Calculations with PW91 in VASP 6.6.1 gave the degree of spin polarisation near the Fermi level and net spin moment per atom of the 8 crystals that contain vanadium shown below. Relaxation of the structures was done separately, with PBEsol, before the present calculations. The mean atomic mass is not a computed result. It follows from the chemical formula.

| crystal | degree of spin polarisation (%) | net moment per atom (μB) | mean atomic mass (u) |
|---|---|---|---|
| V2SeO2 (I4/mmm) | 49.58 | 0.721 | 42.57 |
| VSe (NiAs type) | 40.03 | 0.986 | 64.96 |
| VSe (wurtzite) | 66.83 | 1.494 | 64.96 |
| VAlAsN (P3m1) | 46.52 | 0.499 | 41.71 |
| TiVO4 (Cmmm) | 96.01 | 0.168 | 27.13 |
| VBiSe4 (Cmmm) | 38.60 | 0.111 | 95.97 |
| V2Cu3Ir3 (P-4m2) | 29.35 | 0.163 | 108.65 |
| VSe (rock salt) | 81.15 | 1.341 | 64.96 |

The degree of spin polarisation near the Fermi level and the mean atomic mass broadly move in opposite directions across the table. An exception is VSe (rock salt). With a higher degree of spin polarisation near the Fermi level than VAlAsN (81.15 % and 46.52 %), it has the higher mean atomic mass (64.96 u and 41.71 u). Of all entries, TiVO4 has the highest degree of spin polarisation near the Fermi level, at 96.01 %. V2Cu3Ir3 has the lowest, at 29.35 %.